### Films with (100) faces: mean nearest-neighbour distance, work function and surface energy

I calculated the mean nearest-neighbour distance, work function and surface energy of 9 films with (100) faces with r2SCAN, using the unnamed code, and the values are collected in the table below.

```
crystal       crystal structure    film  mean nearest-neighbour distance (Å)  work function (eV)  surface energy (J/m²)
NiPtGe(100)                Pmmn   4.2 Å                                 2.36                 4.9                   1.38
VWN2(100)                  Imm2   7.0 Å                                 2.04                 4.6                   2.83
Al2Ru(100)                 Fddd   5.9 Å                                 2.47                 4.5                   2.56
Al2Pt(100)               I4/mcm   9.1 Å                                 2.55                 4.4                   1.50
Ag8Au(100)               I4/mmm  12.9 Å                                 2.85                 4.1                   1.07
Nb8In(100)               I4/mmm  14.7 Å                                 2.79                 3.9                   2.60
Hf2In5(100)              P4/mbm  15.3 Å                                 2.99                 3.8                   1.28
La3Pb7(100)                Cmmm   9.5 Å                                 3.27                 3.5                   0.67
Ba2IrO4(100)             I4/mmm  10.0 Å                                 2.19                 3.2                   1.06
```

As far as I can see, surface energy and work function tend to rise together here. Compare Nb8In(100) with NiPtGe(100). The surface energy of Nb8In(100) is 2.60 J/m², that of NiPtGe(100) 1.38 J/m², but the work function of Nb8In(100), 3.9 eV, is smaller than that of NiPtGe(100), 4.9 eV. Take Ag8Au(100) and Ba2IrO4(100): the surface energy hardly differs (1.07 J/m² against 1.06 J/m²), while the work function goes from 4.1 eV to 3.2 eV. NiPtGe(100) comes out on top in work function at 4.9 eV, while Ba2IrO4(100) sits at the bottom with 3.2 eV.